## Computed electron affinity and band gap across films with (100) faces

I run LDA calculations in PySCF for 7 films with (100) faces, and the table shows the resulting electron affinity and band gap. The structures come from an earlier relaxation with PBE, not with the method used here.

| crystal | crystal structure | film | electron affinity (eV) | band gap (eV) |
|---|---|---|---|---|
| Al2SeS(100) | Pmn2_1 | 5.6 Å | 4.49 | 0.5 |
| Sn2SeS(100) | Pmn2_1 | 4.1 Å | 4.37 | 0.8 |
| GeSnO4(100) | Cmmm | 6.5 Å | 7.70 | 0.9 |
| Si2GeN4(100) | P2_1/m | 13.5 Å | 6.37 | 1.0 |
| SnO2(100) | rutile | 12.1 Å | 7.44 | 1.1 |
| Cs2SnCl6(100) | Fm-3m | 15.2 Å | 5.04 | 2.4 |
| CsPbBr3(100) | I4/mcm | 8.3 Å | 4.00 | 2.5 |

In this table, the electron affinity does not follow the band gap in any clear way.